A comparison of volume per atom, density and formation energy across crystals of space group I4/mmm

The table below lists the volume per atom, density and formation energy of 10 crystals of space group I4/mmm, as calculated with PET-OMat-S in UPET 0.3.1.

| crystal | volume per atom (Å³) | density (g/cm³) | formation energy (eV/atom) |
|---|---|---|---|
| ZrSi2 | 16.503 | 4.9 | −0.3997 |
| CaRu2P2 | 16.330 | 6.2 | −0.9135 |
| LaFe2Si2 | 16.319 | 6.2 | −0.6085 |
| SmMn2Si2 | 16.123 | 6.5 | −0.6234 |
| BaAg2Se2 | 25.611 | 6.6 | −0.8618 |
| AlNi2 | 11.550 | 6.9 | −0.4441 |
| CuSn2 | 22.073 | 7.5 | 0.0904 |
| Ni3Cu | 10.966 | 9.1 | 0.0328 |
| LuPb2 | 28.680 | 11.4 | −0.1408 |
| AlRe2 | 14.479 | 15.3 | −0.2686 |

The table offers no clear connection between the volume per atom of a crystal and its density. Density follows directly from the mean atomic mass and the volume per atom, as their quotient. Taking the mass in u and the volume in Å³, one multiplies by 1.6605 to obtain g/cm³. Within this set, the largest volume per atom belongs to LuPb2 (28.680 Å³), while the smallest volume per atom is found for Ni3Cu (10.966 Å³).